For 15 crystals of three elements, the volume per atom and formation energy were calculated with PBEsol, using Quantum ESPRESSO, and are collected in the following table.

```json
[
  {"crystal": "SrMnO3 (I4/mcm)", "volume per atom (Å³)": 10.71, "formation energy (eV/atom)": -2.385},
  {"crystal": "Sc5InN6 (C2/m)", "volume per atom (Å³)": 11.37, "formation energy (eV/atom)": -1.709},
  {"crystal": "TiNb6N7 (R-3m)", "volume per atom (Å³)": 10.32, "formation energy (eV/atom)": -1.312},
  {"crystal": "Zn4CoO5 (P3m1)", "volume per atom (Å³)": 11.46, "formation energy (eV/atom)": -1.214},
  {"crystal": "Na6ZnSe4 (P6_3mc)", "volume per atom (Å³)": 24.06, "formation energy (eV/atom)": -0.993},
  {"crystal": "TiWN2 (P3m1)", "volume per atom (Å³)": 11.62, "formation energy (eV/atom)": -0.902},
  {"crystal": "V2TlS2 (I4/mmm)", "volume per atom (Å³)": 18.23, "formation energy (eV/atom)": -0.698},
  {"crystal": "NaAlTe2 (I4/mcm)", "volume per atom (Å³)": 27.93, "formation energy (eV/atom)": -0.649},
  {"crystal": "Ti4Pd3Ir (P4/mmm)", "volume per atom (Å³)": 15.14, "formation energy (eV/atom)": -0.595},
  {"crystal": "MgZnTe2 (P3m1)", "volume per atom (Å³)": 30.55, "formation energy (eV/atom)": -0.581},
  {"crystal": "AlAgSe2 (P-4m2)", "volume per atom (Å³)": 24.07, "formation energy (eV/atom)": -0.536},
  {"crystal": "Ti3Nb2Ru5 (P2/m)", "volume per atom (Å³)": 14.64, "formation energy (eV/atom)": -0.527},
  {"crystal": "CsHgSb (P6_3/mmc)", "volume per atom (Å³)": 39.12, "formation energy (eV/atom)": -0.398},
  {"crystal": "Cd5Te4S (R3m)", "volume per atom (Å³)": 32.34, "formation energy (eV/atom)": -0.390},
  {"crystal": "Au3PdSn4 (P-3m1)", "volume per atom (Å³)": 21.65, "formation energy (eV/atom)": -0.300}
]
```

Of all crystals listed, Au3PdSn4 has the highest formation energy, at −0.300 eV/atom, and SrMnO3 the lowest, at −2.385 eV/atom. The volume per atom and the formation energy broadly rise together: the crystals with a larger volume per atom mostly have a higher formation energy. An exception is seen with Na6ZnSe4 and Ti3Nb2Ru5: Na6ZnSe4 has the larger volume per atom (24.06 Å³ against 14.64 Å³), yet its formation energy (−0.993 eV/atom) is lower than that of Ti3Nb2Ru5 (−0.527 eV/atom). The 3 crystals that contain nitrogen have a mean formation energy of −1.308 eV/atom, and the others one of −0.772 eV/atom.